## Table of outward shift of the neighbours and density of states near the Fermi level for point defects in crystals that contain sulfur

Below are 9 point defects in crystals that contain sulfur with their outward shift of the neighbours and density of states near the Fermi level. The values come from rev-vdW-DF2 calculations run in Quantum ESPRESSO 7.5.

<table>
<tr><th>crystal</th><th>crystal structure</th><th>defect</th><th>mean outward shift of neighbours (Å)</th><th>DOS within 0.4 eV of the Fermi level (states/eV per atom)</th></tr>
<tr><td>NbMoSe2S2</td><td>P-6m2</td><td>Mo-on-Nb antisite, cell of 24 atoms</td><td>-0.04</td><td>0.46</td></tr>
<tr><td>TaCrS4</td><td>P-6m2</td><td>S vacancy (next to 3 Ta), cell of 23 atoms</td><td>-0.06</td><td>0.45</td></tr>
<tr><td>PtWTeS3</td><td>P3m1</td><td>S-on-Pt antisite, cell of 24 atoms</td><td>0.06</td><td>0.38</td></tr>
<tr><td>Hf2TeSeS2</td><td>Pm</td><td>Te vacancy, cell of 23 atoms</td><td>0.30</td><td>0.37</td></tr>
<tr><td>Pt5TeSe8S</td><td>P3m1</td><td>Pt vacancy (site 2 of 5), cell of 44 atoms</td><td>0.07</td><td>0.34</td></tr>
<tr><td>NbW3Se7S</td><td>P3m1</td><td>W-on-Se antisite (site 7 of 7), cell of 36 atoms</td><td>-0.30</td><td>0.29</td></tr>
<tr><td>NbW2MoS8</td><td>P3m1</td><td>S vacancy (site 5 of 8), cell of 35 atoms</td><td>0.01</td><td>0.26</td></tr>
<tr><td>Ta2PdS6</td><td>C2/m</td><td>S vacancy (site 1 of 3), cell of 26 atoms</td><td>0.14</td><td>0.25</td></tr>
<tr><td>ZrPtSe3S</td><td>P3m1</td><td>S-on-Se antisite (site 2 of 3), cell of 24 atoms</td><td>-0.03</td><td>0.15</td></tr>
</table>

The outward shift of the neighbours does not follow the density of states near the Fermi level in any consistent way here. Splitting the table helps here. The 3 crystals that contain niobium have a mean outward shift of the neighbours of -0.11 Å, the others one of 0.08 Å. Among these crystals, the Te vacancy in Hf2TeSeS2 has the largest outward shift of the neighbours (0.30 Å) and the W-on-Se antisite in NbW3Se7S the smallest outward shift of the neighbours (-0.30 Å).